## Density, formation energy and lattice parameter a of crystals of space group P4mm that contain phosphorus

The following data cover 10 crystals of space group P4mm that contain phosphorus. For each crystal they give the density, formation energy and lattice parameter a, calculated with PBE in GPAW.

```
crystal    density (g/cm³)  formation energy (eV/atom)  a (Å)
Cu2GeAsP             5.616                       0.144  3.643
Zr2Ge2PCl            5.934                      -0.871  3.691
Zr2Ge2PBr            6.350                      -0.782  3.721
Zn2GeSbP             5.250                       0.185  3.972
Zn2GeAsP             4.962                       0.095  4.060
LaB5P                4.368                      -0.168  4.203
BaCd2AsP             5.096                      -0.518  4.526
Na2Tl2PBr            5.180                      -0.454  4.942
K2Ca2AsP             2.226                      -0.831  5.084
Cs2Na2PBr            3.173                      -0.778  5.177
```

Cs2Na2PBr shows the largest lattice parameter a in the table, with 5.177 Å. Cu2GeAsP lies at the other end, with 3.643 Å. Crystals with a higher density tend to have a smaller lattice parameter a. A counterexample is found in Zr2Ge2PBr and Cu2GeAsP. With 6.350 g/cm³ against 5.616 g/cm³, Zr2Ge2PBr has the higher density. With 3.721 Å against 3.643 Å, its lattice parameter a is still larger than that of Cu2GeAsP. A mean lattice parameter a of 3.817 Å is found for the 5 crystals that contain germanium. The other crystals give a mean of 4.786 Å.